### Table of estimated Vickers hardness and transverse speed of sound for crystals that contain arsenic

The table lists 10 crystals that contain arsenic together with their estimated Vickers hardness and transverse speed of sound, as calculated with PET-OMat-S in UPET 0.3.1. The mean atomic mass is given by the formula of each crystal and is not an output of the calculations.

| crystal | structure | estimated Vickers hardness (GPa) | mean atomic mass (u) | transverse speed of sound (km/s) |
|---|---|---|---|---|
| Al5As2P3 | Imm2 | 6.58 | 37.77 | 3.9 |
| Al2AsP | P3m1 | 6.52 | 39.96 | 3.8 |
| BAs | zinc blende | 17.99 | 42.87 | 4.8 |
| AlGa2AsN2 | P3m1 | 8.55 | 44.89 | 3.4 |
| Al2InSbAs2 | Imm2 | 4.28 | 73.40 | 2.5 |
| In7AsP6 | R3m | 4.53 | 76.04 | 2.5 |
| Al4Ga4Sb5As3 | P3m1 | 4.58 | 76.27 | 2.6 |
| Al2Ga2Sb3As | Cm | 4.53 | 79.20 | 2.5 |
| GaIn4As5 | Imm2 | 4.06 | 90.36 | 2.3 |
| GaIn4Sb2As3 | Cm | 3.58 | 99.73 | 2.1 |

- As a rough rule here, the higher the transverse speed of sound, the higher the estimated Vickers hardness.
- Compare Al5As2P3 with AlGa2AsN2. The transverse speed of sound is higher for Al5As2P3 (3.9 km/s against 3.4 km/s), but the estimated Vickers hardness of Al5As2P3 is lower (6.58 GPa against 8.55 GPa).
- The 4 crystals that contain indium have a mean estimated Vickers hardness of 4.11 GPa, compared with 8.12 GPa for the rest.